Consider the 12 crystals with the fluorite structure in the table below, whose density of states near the Fermi level and Fermi velocity have been obtained from WC calculations run in Elk. Before these calculations, the structures were relaxed with PBEsol, a different method. Note that the column for the mean atomic mass comes from the formula alone and not from the calculations.

<table>
<tr><th>crystal</th><th>DOS within 0.2 eV of the Fermi level (states/eV per atom)</th><th>mean atomic mass (u)</th><th>mean Fermi velocity (×10⁵ m/s)</th></tr>
<tr><td>SiPb2</td><td>0.413</td><td>147.5</td><td>7.945</td></tr>
<tr><td>PtSn2</td><td>0.341</td><td>144.2</td><td>9.015</td></tr>
<tr><td>NiMo2</td><td>1.256</td><td>83.5</td><td>3.616</td></tr>
<tr><td>CoCu2</td><td>1.748</td><td>62.0</td><td>1.545</td></tr>
<tr><td>RuSi2</td><td>0.738</td><td>52.4</td><td>5.738</td></tr>
<tr><td>SmH2</td><td>2.353</td><td>50.8</td><td>0.466</td></tr>
<tr><td>LaH2</td><td>0.318</td><td>47.0</td><td>5.070</td></tr>
<tr><td>CoSi2</td><td>0.341</td><td>38.4</td><td>7.562</td></tr>
<tr><td>MnAl2</td><td>0.827</td><td>36.3</td><td>4.245</td></tr>
<tr><td>YH2</td><td>0.228</td><td>30.3</td><td>6.302</td></tr>
<tr><td>TiH2</td><td>0.567</td><td>16.6</td><td>1.930</td></tr>
<tr><td>ScH2</td><td>0.235</td><td>15.7</td><td>5.602</td></tr>
</table>

As a rule, though not without exceptions, a higher Fermi velocity goes together with a lower density of states near the Fermi level in this table. One exception is SiPb2 compared with ScH2. Its Fermi velocity of 7.945 ×10⁵ m/s exceeds the 5.602 ×10⁵ m/s of ScH2, while its density of states near the Fermi level of 0.413 states/eV per atom is higher than the 0.235 states/eV per atom of ScH2. The density of states near the Fermi level is highest for SmH2, at 2.353 states/eV per atom, and lowest for YH2, at 0.228 states/eV per atom.